Films with (100) faces that contain tellurium: calculated surface energy and band gap

The table below lists 11 films with (100) faces that contain tellurium together with their surface energy and band gap, all of which were calculated with PBEsol in the unnamed code.

<table>
<tr><th>crystal</th><th>crystal structure</th><th>film</th><th>surface energy (J/m²)</th><th>band gap (eV)</th></tr>
<tr><td>Cd4HgTe5(100)</td><td>I-4</td><td>20.5 Å</td><td>0.5</td><td>0.631</td></tr>
<tr><td>PtSnTe4(100)</td><td>C2/m</td><td>10.9 Å</td><td>0.1</td><td>0.000</td></tr>
<tr><td>MgZn2Te3(100)</td><td>Imm2</td><td>6.5 Å</td><td>0.4</td><td>1.692</td></tr>
<tr><td>LaBiTeO2(100)</td><td>I4mm</td><td>4.0 Å</td><td>0.6</td><td>1.584</td></tr>
<tr><td>Sc5GeTe4(100)</td><td>I4/m</td><td>13.7 Å</td><td>0.9</td><td>0.000</td></tr>
<tr><td>Zn4CdTe4Se(100)</td><td>Imm2</td><td>4.3 Å</td><td>0.3</td><td>2.281</td></tr>
<tr><td>Cu2GeTeS2(100)</td><td>Imm2</td><td>5.9 Å</td><td>0.4</td><td>0.000</td></tr>
<tr><td>InPb4Te5(100)</td><td>I4/mmm</td><td>9.0 Å</td><td>0.3</td><td>0.000</td></tr>
<tr><td>La2SbTe3(100)</td><td>P4/nmm</td><td>8.8 Å</td><td>0.7</td><td>0.278</td></tr>
<tr><td>MgZn2Hg2Te5(100)</td><td>I-4m2</td><td>4.5 Å</td><td>0.2</td><td>1.484</td></tr>
<tr><td>CdCu2SiTe4(100)</td><td>I-42m</td><td>15.2 Å</td><td>0.6</td><td>0.620</td></tr>
</table>

Comparing the surface energy with the band gap across the table, we find no consistent pattern connecting them. Of all the crystals in the table, Sc5GeTe4(100) has the highest surface energy, at 0.9 J/m², whereas PtSnTe4(100) has the lowest surface energy, at 0.1 J/m².